### Computed change in volume per atom and density of states near the Fermi level of gallium-doped crystals

I calculated the change in volume per atom and density of states near the Fermi level of 8 gallium-doped crystals with HSE06, using the unnamed plane-wave code, and collected the results in the following table.

```
crystal   crystal structure                      defect  change in volume (%)  DOS within 0.4 eV of the Fermi level (states/eV per atom)
RhSn2                I4/mcm  Ga-doped, cell of 24 atoms                 -1.14                                                        0.3
InRh              CsCl type  Ga-doped, cell of 32 atoms                 -1.03                                                        0.4
Nb3In                 Pm-3n  Ga-doped, cell of 32 atoms                 -0.90                                                        1.0
Cu2GeSe3               Imm2  Ga-doped, cell of 30 atoms                 -0.27                                                        0.2
Al3Cu2                P-3m1  Ga-doped, cell of 30 atoms                  0.20                                                        0.2
AlAs              NiAs type  Ga-doped, cell of 48 atoms                  0.28                                                        0.2
Ru                      hcp  Ga-doped, cell of 36 atoms                  0.30                                                        0.6
Nb3Si                 Pm-3n  Ga-doped, cell of 32 atoms                  0.59                                                        0.9
```

Sorting the crystals by change in volume per atom did not bring them into any recognisable order of density of states near the Fermi level. The change in volume per atom ranged from -1.14 % for Ga-doped RhSn2 to 0.59 % for Ga-doped Nb3Si.